The table below lists the elastic constant C44, lattice parameter a and shear modulus of 8 crystals of space group P6/mmm that contain zinc, all calculated with PET-OMAD-S in UPET.

| crystal | C44 (GPa) | a (Å) | shear modulus (GPa) |
|---|---|---|---|
| ZnBe5 | 83.7 | 4.2339 | 88.0 |
| CaZn5 | 45.1 | 5.2694 | 40.2 |
| LaZn5 | 48.2 | 5.3726 | 38.7 |
| SrZn3Cu2 | 43.4 | 5.3300 | 35.1 |
| SrZn5 | 42.7 | 5.4238 | 34.1 |
| SrZn2Cu3 | 38.2 | 5.3211 | 33.7 |
| LiZn2 | 14.4 | 4.3214 | 30.9 |
| NaZn2 | 16.0 | 4.6186 | 19.8 |

The largest lattice parameter a in the table belongs to SrZn5, at 5.4238 Å, while ZnBe5 has the smallest, at 4.2339 Å. No consistent trend links the lattice parameter a to the elastic constant C44 in these data. Averaged over the 3 crystals that contain strontium, the lattice parameter a is 5.3583 Å, whereas the remaining crystals average 4.7632 Å.